**Crystals of space group I-4: band gap, mean nearest-neighbour distance and density**

With GPAW 26.7.0, the band gap, mean nearest-neighbour distance and density were computed at the MS2 level for 15 crystals of space group I-4, which are collected in the following table. The column for the mean atomic mass is derived from the chemical formula of each crystal.

```
crystal	mean atomic mass (u)	band gap (eV)	mean nearest-neighbour distance (Å)	density (g/cm³)
Al2CdTe4	97	2.2	2.66	4.964
Al4SeC2S	30	1.8	2.08	3.190
AlGaAg2Te4	103	1.0	2.66	5.725
In4SeC2S	74	0.6	2.30	5.815
GeSnSe4	85	1.9	2.39	4.631
Ga2CdTe4	109	1.5	2.66	5.656
CdSO4	35	4.0	1.60	3.290
BAsO4	25	5.0	1.51	3.622
AlGaAg2S4	55	1.8	2.34	4.257
AlGaCdTe4	103	1.7	2.66	5.297
Ga4SeC2S	52	1.7	2.12	5.124
AlGaAg2Se4	79	1.1	2.46	5.307
ZnSO4	27	5.0	1.56	2.994
BeSO4	18	7.7	1.50	2.480
MgSO4	20	6.1	1.56	1.953
```

In general, a higher density goes with a smaller band gap in this table, although the relation does not hold for every pair. One deviation is found for Al2CdTe4 and Al4SeC2S. The density is 4.964 g/cm³ for Al2CdTe4 and 3.190 g/cm³ for Al4SeC2S, while the band gap is 2.2 eV and 1.8 eV, so the band gap of Al2CdTe4 is larger despite its higher density. Of all entries, BeSO4 has the largest band gap, at 7.7 eV, and In4SeC2S the smallest, at 0.6 eV.